We calculated elastic constant C44 and bulk modulus for 20 crystals of space group I4/mmm. All values come from MACE-MPA-0 calculations carried out in MACE 0.3.16.

\begin{tabular}{lrr}
\hline
crystal & C44 (GPa) & bulk modulus (GPa) \\
\hline
Rh8Mo & 179.94 & 276 \\
YAlIn2N4 & 113.66 & 175 \\
ZrPt8 & 95.59 & 240 \\
LiPt8 & 92.26 & 219 \\
NbAl5Ir2 & 91.05 & 151 \\
Zr2VN3 & 88.36 & 238 \\
CuPt8 & 84.12 & 242 \\
Ca4ZnO5 & 76.84 & 111 \\
NbP2 & 69.02 & 223 \\
ThAl8Fe4 & 59.03 & 117 \\
HoOs2Ge2 & 49.19 & 151 \\
LaY3P4 & 45.22 & 84 \\
Sc2Al4FeGe2 & 44.70 & 98 \\
Sc2Zn4FeGe2 & 42.47 & 92 \\
BaBe2As2 & 33.69 & 71 \\
Si & 33.17 & 79 \\
La2AsO2 & 28.69 & 96 \\
Y2AgO4 & 8.71 & 146 \\
Nb2Se5 & 4.82 & 33 \\
InAuSn & 1.41 & 55 \\
\hline
\end{tabular}

Of all the entries, Rh8Mo reaches the highest bulk modulus and Nb2Se5 the lowest, with 276 GPa and 33 GPa respectively. In most pairs of crystals, the one with the higher bulk modulus also has the higher elastic constant C44. The tendency does not hold for Y2AgO4 and LaY3P4. Although the bulk modulus of Y2AgO4 is higher (146 GPa compared with 84 GPa), its elastic constant C44 of 8.71 GPa is lower than the 45.22 GPa of LaY3P4. The 3 crystals that contain platinum have a mean bulk modulus of 234 GPa, compared with 129 GPa for the others.